The table lists the cohesive energies of 9 crystals with the zinc-blende structure, calculated with Hartree-Fock in VASP 6.6.1. The geometries were taken from an earlier relaxation with AFQMC. Only the chemical formula is needed for the mean atomic mass, so it is not a result of the calculations.

```
crystal  cohesive energy (eV/atom)  mean atomic mass (u)
SiC                          4.484                    20
MgO                          3.527                    20
BP                           3.402                    21
GeC                          3.367                    42
ZnS                          2.038                    49
ZnSe                         1.758                    72
CdS                          1.756                    72
ZnTe                         1.344                    96
CdTe                         1.292                   120
```

Of the crystals listed, SiC has the highest cohesive energy (4.484 eV/atom) and CdTe the lowest (1.292 eV/atom). In general, the cohesive energy is lower where the mean atomic mass is higher. The series ZnS 2.038 eV/atom, ZnSe 1.758 eV/atom, ZnTe 1.344 eV/atom differs in one element only, taken down its group, and the cohesive energy decreases throughout.